Table of band gap and mean nearest-neighbour distance for crystals of three elements

Calculations with r2SCAN50 in VASP 6.6.1 gave the band gap and mean nearest-neighbour distance of 6 crystals of three elements, which are collected in this table.

| crystal | structure | band gap (eV) | mean nearest-neighbour distance (Å) |
|---|---|---|---|
| Hg3PbTe4 | P-43m | 2.10 | 2.86 |
| MgHg3Te4 | P-43m | 2.84 | 2.79 |
| ZnHg3Te4 | P-43m | 2.59 | 2.71 |
| KTaO3 | cubic perovskite | 6.80 | 2.14 |
| LiTaO3 | R3c | 8.82 | 1.92 |
| GaBN2 | P-4m2 | 7.37 | 1.69 |

- The band gap ranged from 2.10 eV for Hg3PbTe4 to 8.82 eV for LiTaO3.
- In most cases, a larger mean nearest-neighbour distance went with a smaller band gap.
- One counterexample was MgHg3Te4, whose mean nearest-neighbour distance of 2.79 Å was larger than that of ZnHg3Te4, at 2.71 Å. Its band gap, 2.84 eV, was nevertheless larger than the 2.59 eV found for ZnHg3Te4.
- Averaged over the 3 crystals that contain tellurium, the band gap was 2.51 eV. For the rest it was 7.66 eV.